# Films with (110) faces, calculated mean nearest-neighbour distance and density of states near the Fermi level

Set: 9 films with (110) faces. Quantities: mean nearest-neighbour distance and density of states near the Fermi level. Source: PBEsol calculations in GPAW 26.7.0.

```
crystal         crystal structure                     film  mean nearest-neighbour distance (Å)  DOS within 0.2 eV of the Fermi level (states/eV per atom)
Ti2AlMo(110)              Heusler                    4.4 Å                               2.5777                                                      1.574
TiC(110)                rock salt                    7.6 Å                               2.0993                                                      0.427
LiBi(110)                  P4/mmm                   21.3 Å                               3.0805                                                      0.285
TiAlCoCu(110)                P4mm                    7.9 Å                               2.4322                                                      0.722
ZrTiSi4(110)                 F222                    4.3 Å                               2.4633                                                      0.445
Li2GaRh(110)                F-43m                    6.3 Å                               2.5008                                                      0.249
Ga6Cu5Pt4(110)                  –  10 Å, Pt at the surface                               2.4504                                                      0.466
Sc2TiN3(110)                    –  10 Å, Ti at the surface                               2.0789                                                      0.403
Cu(110)                       fcc                   13.9 Å                               2.4879                                                      0.291
```

Top of the range in density of states near the Fermi level: Ti2AlMo(110), 1.574 states/eV per atom. Bottom: Li2GaRh(110), 0.249 states/eV per atom. No clear trend links the density of states near the Fermi level to the mean nearest-neighbour distance here. Mean density of states near the Fermi level: 0.714 states/eV per atom for the 5 crystals that contain titanium, 0.323 states/eV per atom for the others.